The table lists the outward shift of the neighbours, defect formation energy and density of states near the Fermi level of 9 hafnium vacancies in crystals that contain nitrogen, calculated with PBEsol in VASP.

```
crystal    crystal structure                                                                 defect  mean outward shift of neighbours (Å)  defect formation energy (eV)  DOS within 0.4 eV of the Fermi level (states/eV per atom)
Hf2CN                   R-3m                             Hf vacancy (next to 6 C), cell of 31 atoms                                  0.07                         7.992                                                      0.186
Hf2TiC2N                I4mm                     Hf vacancy (next to 5 C and 1 N), cell of 29 atoms                                  0.06                         7.787                                                      0.267
ZrHf6InN8              Fm-3m                                           Hf vacancy, cell of 31 atoms                                  0.07                         2.523                                                      0.245
HfTi3N4                 Pmmm                                           Hf vacancy, cell of 31 atoms                                  0.02                         3.858                                                      0.386
HfNb3N4                P-6m2                                           Hf vacancy, cell of 31 atoms                                  0.04                         2.242                                                      0.249
ZrHf4N5                 C2/m                             Hf vacancy (site 1 of 2), cell of 29 atoms                                  0.10                         2.516                                                      0.243
Hf3CN2                  C2/m                             Hf vacancy (site 1 of 4), cell of 23 atoms                                  0.09                         4.562                                                      0.181
Hf4TiN5                 C2/m                             Hf vacancy (site 2 of 2), cell of 29 atoms                                  0.08                         2.490                                                      0.256
HfNbCN                P4/mmm  Hf vacancy, +1.5% biaxial strain in the (001) plane, cell of 31 atoms                                  0.03                         4.333                                                      0.336
```

Values of density of states near the Fermi level range from 0.181 states/eV per atom for the Hf vacancy in Hf3CN2 to 0.386 states/eV per atom for the Hf vacancy in HfTi3N4. On the whole, the density of states near the Fermi level falls as the outward shift of the neighbours rises. For the Hf vacancy in Hf4TiN5 and the Hf vacancy in Hf2CN the order is different: the Hf vacancy in Hf4TiN5 has the larger outward shift of the neighbours (0.08 Å versus 0.07 Å), while its density of states near the Fermi level (0.256 states/eV per atom) is higher than that of the Hf vacancy in Hf2CN (0.186 states/eV per atom). Averaged over the 3 crystals that contain titanium, the density of states near the Fermi level is 0.303 states/eV per atom. The remaining crystals average 0.240 states/eV per atom.